Crystals that contain selenium and their calculated elastic constant C33, mean nearest-neighbour distance, shear modulus and elastic constant C12

For 11 crystals that contain selenium, the table gives the elastic constant C33, mean nearest-neighbour distance, shear modulus and elastic constant C12. These are calculated values, obtained with PBEsol in the unnamed code.

\begin{tabular}{lrrrr}
\hline
crystal & C33 (GPa) & mean nearest-neighbour distance (Å) & shear modulus (GPa) & C12 (GPa) \\
\hline
Al4SeC2S (I-4) & 158 & 2.078 & 64 & 79 \\
PdSe (P4\_2/mmc) & 193 & 2.429 & 12 & 52 \\
NiSe (P4\_2/mmc) & 176 & 2.295 & 12 & 28 \\
Y4Se3 (R-3m) & 112 & 2.822 & 36 & 32 \\
Cd6Se5S (P3m1) & 84 & 2.603 & 15 & 45 \\
Cd5TeSe2S2 (I-4m2) & 62 & 2.603 & 16 & 33 \\
Mg2SiGeSe6 (R3) & 98 & 2.504 & 27 & 54 \\
Cd2TeSe (R-3m) & 93 & 2.875 & 25 & 46 \\
MgTiSe3 (R-3) & 99 & 2.557 & 27 & 44 \\
GeSe (R3m) & 61 & 2.662 & 34 & 27 \\
ZnHgSe2 (P6\_3mc) & 101 & 2.495 & 19 & 44 \\
\hline
\end{tabular}

The mean nearest-neighbour distance ranges from 2.078 Å for Al4SeC2S up to 2.875 Å for Cd2TeSe. If we compare two crystals, the one with the higher elastic constant C33 will in most cases have the smaller mean nearest-neighbour distance. Y4Se3 and Mg2SiGeSe6 go against this. Although Y4Se3 has the higher elastic constant C33 of the two (112 GPa and 98 GPa), its mean nearest-neighbour distance of 2.822 Å is larger than the 2.504 Å of Mg2SiGeSe6.